For 9 crystals that contain potassium, the band gap, mean nearest-neighbour distance and density were calculated with PBE+D3. The calculations were performed with CP2K, and the results are collected in the table. The mean atomic mass is not a calculated quantity. It follows directly from the chemical formula.

```
crystal,structure,mean atomic mass (u),band gap (eV),mean nearest-neighbour distance (Å),density (g/cm³)
KLiSO,P3m1,23.52,0.527,2.09,1.893
KBrO3,R3m,33.40,3.478,1.96,3.115
K2NaAlAs2,Ibam,46.34,1.237,2.88,2.851
K2LuAgCl6,Fm-3m,57.37,3.434,2.80,3.306
K4CdAs2,R-3m,59.81,0.653,3.01,2.557
K5AgSe3,P-62m,60.03,1.101,3.00,2.798
K2InTlSe2O2,Pmm2,73.42,0.000,2.42,4.498
K3Bi,Fm-3m,81.57,0.270,3.75,3.333
KTlSeO,Pmm2,84.61,0.000,2.45,5.014
```

- In general, a higher mean atomic mass is accompanied by a smaller band gap.
- An exception to this trend is K2LuAgCl6: its mean atomic mass is higher than that of KLiSO (57.37 u vs 23.52 u), yet its band gap is larger (3.434 eV vs 0.527 eV).
- The 3 crystals that contain selenium have a mean band gap of 0.367 eV, whereas the mean for the remaining crystals is 1.600 eV.